# Debye temperature and density of crystals that contain carbon

Each of the 10 crystals that contain carbon in this table has its Debye temperature and density given, calculated with PET-OMat-S in UPET.

| crystal | elastic Debye temperature (K) | density (g/cm³) |
|---|---|---|
| V3CN2 (C2/m) | 834 | 6.0 |
| Nb2WCN2 (Amm2) | 687 | 10.3 |
| ZrSi5SnC5 (P3) | 538 | 4.5 |
| Ta3VCr2C6 (P3) | 492 | 9.9 |
| TiTa4NbC4 (C2/m) | 475 | 11.9 |
| In2Co6CN (Fm-3m) | 455 | 8.9 |
| Hf2Ta2NbCN4 (Cm) | 446 | 12.8 |
| Si2Ge5C (P-42m) | 419 | 4.6 |
| Hf4Al2CN (P-3m1) | 397 | 10.1 |
| Ge7C (P-43m) | 341 | 5.3 |

Between the Debye temperature and the density there is no clear pattern here. The Debye temperature ranges from 341 K for Ge7C up to 834 K for V3CN2.

Some of these crystals exist only on paper, and calculations like these do not tell whether all of them can be made.